We consider 7 crystals of space group I4_1/amd. Their mean nearest-neighbour distance and density, given in the table, are results of PET-OMat-S+D3(BJ) calculations carried out in UPET 0.3.1.

```json
[
  {"crystal": "Li3BN2", "mean nearest-neighbour distance (Å)": 1.675, "density (g/cm³)": 1.9},
  {"crystal": "ZrSiO4", "mean nearest-neighbour distance (Å)": 1.717, "density (g/cm³)": 4.6},
  {"crystal": "GeO2", "mean nearest-neighbour distance (Å)": 1.886, "density (g/cm³)": 5.4},
  {"crystal": "CaCu2O2", "mean nearest-neighbour distance (Å)": 1.933, "density (g/cm³)": 5.2},
  {"crystal": "YAlN2", "mean nearest-neighbour distance (Å)": 2.040, "density (g/cm³)": 5.1},
  {"crystal": "SnO2", "mean nearest-neighbour distance (Å)": 2.074, "density (g/cm³)": 6.0},
  {"crystal": "AuBr", "mean nearest-neighbour distance (Å)": 2.432, "density (g/cm³)": 8.1}
]
```

Of the crystals in the table, AuBr has the highest density, at 8.1 g/cm³, and Li3BN2 the lowest, at 1.9 g/cm³. On the whole, crystals with a higher density also have a larger mean nearest-neighbour distance. One exception is GeO2. Its density of 5.4 g/cm³ exceeds the 5.1 g/cm³ of YAlN2, while its mean nearest-neighbour distance, at 1.886 Å, is smaller than that of YAlN2, at 2.040 Å.